Crystals that contain bismuth: band gaps

I ran AM05 calculations in SIESTA 5.4.2 for 9 crystals that contain bismuth, and the table collects the resulting band gaps. All structures were first relaxed with PBEsol, and the calculations start from those. I include the mean atomic mass for reference. It depends only on the formula.

| crystal | structure | mean atomic mass (u) | band gap (eV) |
|---|---|---|---|
| Sr2MnBiO6 | Fm-3m | 54 | 0.000 |
| NbBiTe4 | Imma | 135 | 0.000 |
| CuAgAuBi | P3m1 | 144 | 0.000 |
| Ba2TaBiO6 | Amm2 | 76 | 0.585 |
| ScBiO3 | P3m1 | 60 | 1.348 |
| TaPb2BiO6 | Amm2 | 90 | 1.552 |
| BiVO4 | I4_1/a | 54 | 2.096 |
| LaAl2BiO6 | P4_2/mcm | 50 | 2.832 |
| LaAl2BiO6 | P4/nbm | 50 | 2.889 |

I see a general tendency for the band gap to be smaller when the mean atomic mass is higher. It is a tendency, not a law. The rule does not hold for TaPb2BiO6 compared with Sr2MnBiO6. Its mean atomic mass is higher (90 u versus 54 u), but its band gap is larger (1.552 eV versus 0.000 eV).